The following values of mean nearest-neighbour distance and density were obtained by calculation for 16 crystals that contain silicon. All calculations used PBEsol as implemented in VASP.

\begin{tabular}{lrrr}
\hline
crystal & structure & mean nearest-neighbour distance (Å) & density (g/cm³) \\
\hline
W2Si3Ge & Cm & 2.602 & 10.552 \\
Co2Ru2Si3Ge & Pm & 2.345 & 7.821 \\
BaTlSiH & P3m1 & 2.369 & 6.649 \\
HfSi2SnO8 & P2/m & 1.843 & 6.645 \\
SnSiO3 & R3m & 1.933 & 6.497 \\
NiIrRu2Si8 & P2/m & 2.375 & 6.475 \\
Zr8Si7Ge & C2/m & 2.705 & 5.814 \\
Zr2SiN4 & R3m & 1.868 & 5.438 \\
TiMoSi2 & R-3m & 2.492 & 5.350 \\
NbSiO4 & I4\_1md & 1.803 & 5.275 \\
LiTaSiO5 & C2/c & 1.746 & 5.104 \\
VNiSi4 & R-3m & 2.341 & 4.447 \\
BSi2Sb & I-42d & 2.178 & 4.282 \\
Mg4SiPb & R3m & 2.816 & 3.957 \\
SiGe & P6\_3/mmc & 2.368 & 3.940 \\
Si7C & C2/m & 2.143 & 2.337 \\
\hline
\end{tabular}

The highest density in the table is that of W2Si3Ge, at 10.552 g/cm³, and the lowest is that of Si7C, at 2.337 g/cm³. A plot of the mean nearest-neighbour distance against the density for these crystals would show no clear trend. Although SnSiO3 and NiIrRu2Si8 are close in density, at 6.497 g/cm³ and 6.475 g/cm³, their mean nearest-neighbour distance is 1.933 Å and 2.375 Å respectively.

Whether each of these crystals can actually be prepared is not established by such calculations. Some are known only as computed structures.